Each row holds one of 10 crystals of four elements, with its Debye temperature, longitudinal speed of sound and minimum optical phonon frequency as calculated by PBEsol in VASP.

```
crystal	elastic Debye temperature (K)	longitudinal speed of sound (km/s)	min. optical phonon at Γ (cm⁻¹)
ZrHfGe2O8 (P-4m2)	446.3	6.5	57.20
KNi2Sb2P2 (Immm)	264.8	4.6	60.58
MgHf2ZnO6 (R3)	419.1	5.6	115.32
MgZnGe2O6 (R3)	592.7	7.2	133.31
HfPt2TeSe5 (Cm)	170.2	2.6	53.21
Zr4CoIr3Sb4 (P-43m)	334.6	5.1	101.71
CsRbMgSe2 (P-4m2)	162.1	3.1	46.32
Al2Ga2SbAs3 (P-4m2)	324.4	5.0	58.25
Hf2SiGeO8 (Cmm2)	611.8	7.2	77.06
CdHg2Te2Se (P3m1)	145.0	2.9	20.69
```

At 611.8 K, the Debye temperature of Hf2SiGeO8 is the highest in the table. CdHg2Te2Se sits at the other end with 145.0 K. A higher Debye temperature generally goes with a higher longitudinal speed of sound in this table. Compare HfPt2TeSe5 with CsRbMgSe2: HfPt2TeSe5 has a higher Debye temperature (170.2 K against 162.1 K), and still its longitudinal speed of sound is lower (2.6 km/s against 3.1 km/s). The mean Debye temperature is 550.3 K among the 3 crystals that contain germanium and 260.0 K among the others. These calculations do not show whether all of these crystals can be made, and some exist only on paper.